Table of ionisation energy, band gap and in-plane Young's modulus for single layers

The ionisation energy, band gap and in-plane Young's modulus given here for 7 single layers come from r2SCAN calculations in VASP.

```
crystal	ionisation energy (eV)	band gap (eV)	in-plane Young's modulus (N/m)
Cs2Se	2.4	1.8	8.0
BiI3	6.8	2.9	12.1
As	5.7	2.0	59.0
PbPS3	6.3	2.5	15.0
PdSe2	5.6	1.6	50.8
Ge2Sb2S5	5.5	0.8	146.0
CdF2	9.1	4.6	41.2
```

A larger band gap tends to go with a higher ionisation energy. Against this, Cs2Se has a larger band gap than PdSe2 (1.8 eV against 1.6 eV) but a lower ionisation energy (2.4 eV against 5.6 eV). The band gap ranges from 0.8 eV for Ge2Sb2S5 to 4.6 eV for CdF2.